The following table reports calculated minimum direct gap, mean nearest-neighbour distance and formation energy for 14 crystals that contain selenium. The calculations were made with rev-vdW-DF2, and CP2K was used throughout. The mean atomic mass given in the table is determined by the composition alone and does not derive from the calculations.

| crystal | mean atomic mass (u) | minimum direct gap (eV) | mean nearest-neighbour distance (Å) | formation energy (eV/atom) |
|---|---|---|---|---|
| ZrHf3Se8 (P2/m) | 105 | 0.538 | 2.68 | −1.40 |
| BaSe3 (P-42_1m) | 94 | 0.986 | 2.68 | −1.10 |
| LiGaSeS (I2_12_12_1) | 47 | 2.302 | 2.38 | −1.02 |
| HfPtSe3S (P3m1) | 107 | 1.009 | 2.57 | −0.97 |
| HfPtSe4 (P2/m) | 115 | 0.512 | 2.59 | −0.80 |
| ZrSn2Se3S3 (P3m1) | 74 | 0.708 | 2.67 | −0.74 |
| Pb2SeS (P4/nmm) | 131 | 0.377 | 3.03 | −0.65 |
| ZnCdSe2 (P-4m2) | 84 | 0.562 | 2.54 | −0.62 |
| ZrSn3Se8 (P-3m1) | 90 | 0.777 | 2.76 | −0.57 |
| In4Se3S (P3m1) | 91 | 0.233 | 2.65 | −0.53 |
| ZnPb3Se3S (R3m) | 119 | 1.293 | 2.60 | −0.46 |
| HgPb4Te4Se (R3m) | 162 | 0.753 | 3.16 | −0.34 |
| Bi2Sb2Te3Se3 (Cm) | 128 | 0.246 | 2.97 | −0.22 |
| CdSe4S (Pmn2_1) | 77 | 0.446 | 2.41 | 0.03 |

The mean nearest-neighbour distance generally increases with the mean atomic mass. Where the mean atomic mass is higher, the mean nearest-neighbour distance is for the most part larger too. Compare HfPtSe4 and ZrSn3Se8: the mean atomic mass is higher for HfPtSe4 (115 u against 90 u), whereas the mean nearest-neighbour distance of HfPtSe4 is smaller (2.59 Å against 2.76 Å). This does not follow the tendency. The mean nearest-neighbour distance ranges from 2.38 Å for LiGaSeS to 3.16 Å for HgPb4Te4Se.